**The minimum direct gaps of crystals that contain lanthanum from calculation**

For 8 crystals that contain lanthanum, the minimum direct gaps listed in the table are results of calculations carried out with VASP 6.6.1 at the r2SCAN0 level. The geometries entering these calculations stem from an earlier relaxation with LDA. The mean atomic mass given in the table is not a calculated result but follows directly from the chemical formula.

```
crystal,structure,mean atomic mass (u),minimum direct gap (eV)
LiLa4AgO8,Cmmm,57,3.7
LiLa4CuO8,Cmmm,54,3.8
LiLa4AuO8,Cmmm,63,3.9
LiLaTi4Pb2O12,I4/mmm,47,4.4
Ba2LiLaTi4O12,I4/mmm,40,4.5
Sr2LiLaTi4O12,I4/mmm,35,4.6
Ca2LiLaTi4O12,I4/mmm,30,4.6
La2ScAlO6,P4/mmm,45,5.5
```

Taken together, the entries show the minimum direct gap falling as the mean atomic mass grows in most cases, so that a higher mean atomic mass mostly goes with a smaller minimum direct gap. A counterexample is provided by La2ScAlO6, whose mean atomic mass is higher than that of Sr2LiLaTi4O12 (45 u against 35 u) while its minimum direct gap is larger (5.5 eV against 4.6 eV). The largest minimum direct gap in the set belongs to La2ScAlO6 (5.5 eV), and the smallest to LiLa4AgO8 (3.7 eV).

Calculations such as these say nothing about whether all of the crystals can be made, and some remain purely hypothetical.